Comparison of point defects in crystals that contain oxygen by maximum gap near the Fermi level, outward shift of the neighbours and defect formation energy

Listed are 8 point defects in crystals that contain oxygen together with their maximum gap near the Fermi level, outward shift of the neighbours and defect formation energy. The numbers come from calculations with r2SCAN+D3(BJ)-ATM, run in the unnamed plane-wave code.

| crystal | crystal structure | defect | max. gap near the Fermi level (eV) | mean outward shift of neighbours (Å) | defect formation energy (eV) |
|---|---|---|---|---|---|
| AgCNO | Cmcm | N vacancy, cell of 31 atoms | 1.78 | -0.618 | -0.770 |
| Mg2ZnO3 | P-3m1 | O vacancy (next to 6 Mg), cell of 23 atoms | 1.63 | 0.012 | 7.440 |
| Ga3InCu4O8 | P2/m | Cu vacancy (site 1 of 2), cell of 31 atoms | 1.19 | 0.053 | 1.256 |
| Sr2MgWO6 | I4/m | Mg vacancy, cell of 39 atoms | 3.44 | 0.058 | 10.209 |
| ZnSn3O4 | P-1 | Zn-on-Sn antisite (site 2 of 3), cell of 32 atoms | 1.29 | 0.068 | 0.490 |
| Ca2VO3 | C2/m | Ca vacancy, cell of 47 atoms | 1.50 | 0.144 | 3.404 |
| Zr2HfTiSi4O16 | C2 | Si vacancy (site 1 of 3), cell of 23 atoms | 1.63 | 0.149 | 13.846 |
| BaTiO3 | P4mm | Ti vacancy, cell of 39 atoms | 2.63 | 0.185 | 15.769 |

The highest defect formation energy in the table belongs to the Ti vacancy in BaTiO3, at 15.769 eV. At the other end, the N vacancy in AgCNO has the lowest defect formation energy, at -0.770 eV. As a rough rule in this set, the higher the defect formation energy, the larger the outward shift of the neighbours, with some pairs breaking the pattern. There are exceptions, the O vacancy in Mg2ZnO3 among them. Its defect formation energy (7.440 eV) is higher than that of the Zn-on-Sn antisite in ZnSn3O4 (0.490 eV), while its outward shift of the neighbours (0.012 Å) is smaller than that of the Zn-on-Sn antisite in ZnSn3O4 (0.068 Å). Only neutral defects are considered, and the energies assume atoms are exchanged with the pure elements.